This data set lists the maximum shift of a host atom and defect formation energy of 14 point defects in crystals that contain silicon, all calculated with PET-OMAD-S+D3(BJ) in UPET.

```
crystal,crystal structure,defect,max. shift of a host atom (Å),defect formation energy (eV)
SiC,zinc blende,"Si vacancy, cell of 53 atoms",0.13,8.0
Si4GeC5,R3m,"Si vacancy (site 3 of 4), cell of 39 atoms",0.23,8.0
Si7SnC8,Cm,"Si vacancy (site 5 of 7), cell of 31 atoms",0.76,7.6
MoSi2,P6_222,"Mo vacancy, cell of 26 atoms",0.11,3.7
W2MoSi6,C222,"Mo vacancy, cell of 35 atoms",0.11,3.5
HfPtSi,half-Heusler,"Pt vacancy, cell of 23 atoms",0.30,2.9
Si3Ge3N8,R-3m,"Ge-on-Si antisite (6-fold site), cell of 28 atoms",0.07,2.6
ZrSi3Ge2N8,Cc,"Ge interstitial, cell of 29 atoms",0.21,2.4
RuSi,P2_13,"Si vacancy, cell of 31 atoms",0.09,2.0
Si3Ge4Sn3,R3m,"Ge vacancy (next to 3 Ge and 1 Sn), cell of 29 atoms",0.83,2.0
IrSi,P2_13,"Ir vacancy, cell of 31 atoms",0.18,1.5
SiO2,P1,"O vacancy (site 1 of 8), cell of 23 atoms",0.34,1.3
HfSiC2,R3m,"H interstitial, cell of 29 atoms",0.13,-0.4
Si5SnC6,P3m1,"Si-on-Sn antisite, cell of 48 atoms",0.24,-3.2
```

In this table, the maximum shift of a host atom and the defect formation energy show no clear relation to each other.